The following table gathers calculated values of the volume per atom, formation energy and density for 12 crystals of space group I4/mmm. All of them come from SevenNet-0 calculations carried out in SevenNet.

| crystal | volume per atom (Å³) | formation energy (eV/atom) | density (g/cm³) |
|---|---|---|---|
| Co3Pd2 | 12.819 | 0.03 | 10.09 |
| Cd3Te2Se | 27.496 | -0.36 | 6.76 |
| CsO2 | 24.387 | -0.91 | 3.74 |
| InAg3 | 19.019 | -0.05 | 9.57 |
| Na2PtH4 | 13.271 | -0.40 | 4.38 |
| BaNi2P2 | 18.456 | -0.80 | 5.70 |
| Ta2CuIr | 15.626 | -0.19 | 16.41 |
| ZrAl8Co4 | 13.876 | -0.57 | 5.00 |
| Sr2Bi | 40.269 | -0.79 | 5.28 |
| NaAgO | 17.949 | -0.84 | 4.53 |
| Ti2Ta2PN3 | 11.559 | -1.09 | 9.53 |
| Ba2SrCaZr4O12 | 15.004 | -3.21 | 5.31 |

The volume per atom spans a range from 11.559 Å³ for Ti2Ta2PN3 to 40.269 Å³ for Sr2Bi. In this table, the volume per atom and the density show no clear relation to each other. The density of a crystal follows directly from two numbers: the mean atomic mass and the volume per atom. Dividing the first, in u, by the second, in Å³, and multiplying by 1.6605 gives g/cm³.